# Elastic constant C44, Young's modulus and elastic constant C12 for a set of crystals of three elements

We calculated elastic constant C44, Young's modulus and elastic constant C12 for 13 crystals of three elements. The method was PET-OMAD-S, and the program was UPET.

```json
[
  {"crystal": "GaMoSi", "structure": "P3_212", "C44 (GPa)": 101.59, "Young's modulus (GPa)": 281, "C12 (GPa)": 76.11},
  {"crystal": "ZrCoAs", "structure": "half-Heusler", "C44 (GPa)": 76.22, "Young's modulus (GPa)": 203, "C12 (GPa)": 92.38},
  {"crystal": "SrCu2Si2", "structure": "I4/mmm", "C44 (GPa)": 68.17, "Young's modulus (GPa)": 145, "C12 (GPa)": 31.14},
  {"crystal": "GaCuS2", "structure": "I-42d", "C44 (GPa)": 48.54, "Young's modulus (GPa)": 90, "C12 (GPa)": 69.44},
  {"crystal": "InCuAg2", "structure": "P-6m2", "C44 (GPa)": 41.49, "Young's modulus (GPa)": 86, "C12 (GPa)": 82.86},
  {"crystal": "InAgO2", "structure": "P6_3/mmc", "C44 (GPa)": 10.39, "Young's modulus (GPa)": 84, "C12 (GPa)": 71.51},
  {"crystal": "Ca3GeS", "structure": "Pm-3m", "C44 (GPa)": 16.74, "Young's modulus (GPa)": 67, "C12 (GPa)": 2.93},
  {"crystal": "ZnCdSe2", "structure": "R3m", "C44 (GPa)": 18.29, "Young's modulus (GPa)": 55, "C12 (GPa)": 39.22},
  {"crystal": "Ca2PI", "structure": "R-3m", "C44 (GPa)": 19.06, "Young's modulus (GPa)": 52, "C12 (GPa)": 19.39},
  {"crystal": "CaCo2Se4", "structure": "spinel", "C44 (GPa)": 20.26, "Young's modulus (GPa)": 51, "C12 (GPa)": 68.03},
  {"crystal": "LiHfPd2", "structure": "Heusler", "C44 (GPa)": 37.56, "Young's modulus (GPa)": 51, "C12 (GPa)": 122.61},
  {"crystal": "Mg5SeS4", "structure": "R3m", "C44 (GPa)": 13.59, "Young's modulus (GPa)": 44, "C12 (GPa)": 42.74},
  {"crystal": "Na3PSe4", "structure": "I-43m", "C44 (GPa)": 5.58, "Young's modulus (GPa)": 20, "C12 (GPa)": 15.59}
]
```

Sorting by the Young's modulus roughly sorts the crystals by the elastic constant C44 as well, in the same direction. One exception involves InAgO2 and CaCo2Se4. Of the two, InAgO2 has the higher Young's modulus, 84 GPa to 51 GPa. Its elastic constant C44, at 10.39 GPa, is lower than the 20.26 GPa of CaCo2Se4.

Ca3GeS likewise runs against the tendency when compared with LiHfPd2. The Young's modulus of Ca3GeS is 67 GPa, which is higher than the 51 GPa of LiHfPd2. Its elastic constant C44, however, is 16.74 GPa and thus lower than 37.56 GPa. Averaged over the 4 crystals that contain selenium, the Young's modulus is 42 GPa. The remaining crystals give 118 GPa.